## Computed mean nearest-neighbour distance, maximum zone-centre phonon frequency without LO shift and minimum optical phonon frequency, crystals of space group P3m1

For 15 crystals of space group P3m1, the table shows mean nearest-neighbour distance, maximum zone-centre phonon frequency without LO shift and minimum optical phonon frequency. These are results of MACE-MPA-0+D3(BJ) calculations run in MACE 0.3.16.

```
crystal,mean nearest-neighbour distance (Å),"max. phonon at Γ, no LO shift (cm⁻¹)",min. optical phonon at Γ (cm⁻¹)
AlIn2Sb3,2.75,295.35,22.37
Cd2SeS,2.58,254.80,33.19
Mo2TeSe3,2.57,329.27,20.91
AlAgSe2,2.54,328.83,45.72
Mg2TeS,2.53,337.46,59.81
VSnS4,2.47,360.87,11.91
Mo2SeS3,2.43,478.80,23.14
La5ScO9,2.35,590.05,-72.94
GePbCO,2.04,502.47,54.41
YAlN2,1.99,677.06,147.36
HfSiC2,1.98,739.64,-26.64
Al4GaInN6,1.91,813.06,69.89
Mg3BeO4,1.84,916.44,103.89
SiGe2PbO8,1.71,1089.30,-169.84
Si3SnO8,1.63,1204.98,-212.68
```

Crystals with a higher maximum zone-centre phonon frequency without LO shift mostly have a smaller mean nearest-neighbour distance. One exception: AlIn2Sb3 has a higher maximum zone-centre phonon frequency without LO shift than Cd2SeS, 295.35 cm⁻¹ against 254.80 cm⁻¹, but a larger mean nearest-neighbour distance, 2.75 Å against 2.58 Å. AlIn2Sb3 has the largest mean nearest-neighbour distance in the table, at 2.75 Å, and Si3SnO8 the smallest, at 1.63 Å. The table lists imaginary frequencies as negative values. Where one appears, the structure is not stable in this form.